Results for point defects in crystals that contain oxygen: gap between filled and empty levels and defect formation energy

Here are the gap between filled and empty levels and defect formation energy I got for 7 point defects in crystals that contain oxygen. All values were calculated in SIESTA with PBEsol+D3(BJ).

| crystal | crystal structure | defect | gap between filled and empty levels (eV) | defect formation energy (eV) |
|---|---|---|---|---|
| La2Sn2O7 | Fd-3m | O vacancy (next to 4 La), cell of 43 atoms | 0.0 | 7.4 |
| Si3SnO8 | Cmmm | O vacancy (next to 3 Si), cell of 23 atoms | 2.2 | 6.7 |
| MgZnO2 | Pmn2_1 | Zn vacancy, +0.8% biaxial strain in the (001) plane, cell of 31 atoms | 0.0 | 6.5 |
| Zn5CdO6 | R3 | O vacancy (site 3 of 4), cell of 23 atoms | 1.3 | 4.3 |
| Li2O | antifluorite | Li vacancy, cell of 47 atoms | 0.0 | 4.0 |
| LiO | P6_3/mmc | Li interstitial, cell of 33 atoms | 1.0 | 2.9 |
| MgO | Pm-3n | H interstitial, cell of 25 atoms | 0.0 | 1.9 |

There was no clear trend between the defect formation energy and the gap between filled and empty levels in this set. The O vacancy in La2Sn2O7 had the highest defect formation energy in the table (7.4 eV), and the H interstitial in MgO had the lowest defect formation energy (1.9 eV).